The table lists the lattice parameter a, birefringence and formation energy of 6 crystals of space group I4mm, calculated with r2SCAN in the unnamed plane-wave code.

\begin{tabular}{lrrr}
\hline
crystal & a (Å) & birefringence, extraordinary less ordinary index & formation energy (eV/atom) \\
\hline
Cs4Ca4SbAs2P & 7.3984 & -0.084 & -1.0349 \\
Cs2PtCl5F & 7.1536 & -0.071 & -1.6580 \\
Ac4Br3ClO4 & 6.0731 & -0.038 & -3.4026 \\
Ac4BrCl3O4 & 6.0406 & -0.036 & -3.4766 \\
BaCa3Cl4F4 & 5.7054 & -0.027 & -3.5064 \\
Cs2PtClF5 & 6.8394 & 0.038 & -2.2412 \\
\hline
\end{tabular}

A higher formation energy tends to go with a lower birefringence. Cs2PtClF5 and Ac4BrCl3O4 are an exception. With -2.2412 eV/atom against -3.4766 eV/atom, Cs2PtClF5 has the higher formation energy, yet its birefringence of 0.038 is higher than the -0.036 of Ac4BrCl3O4.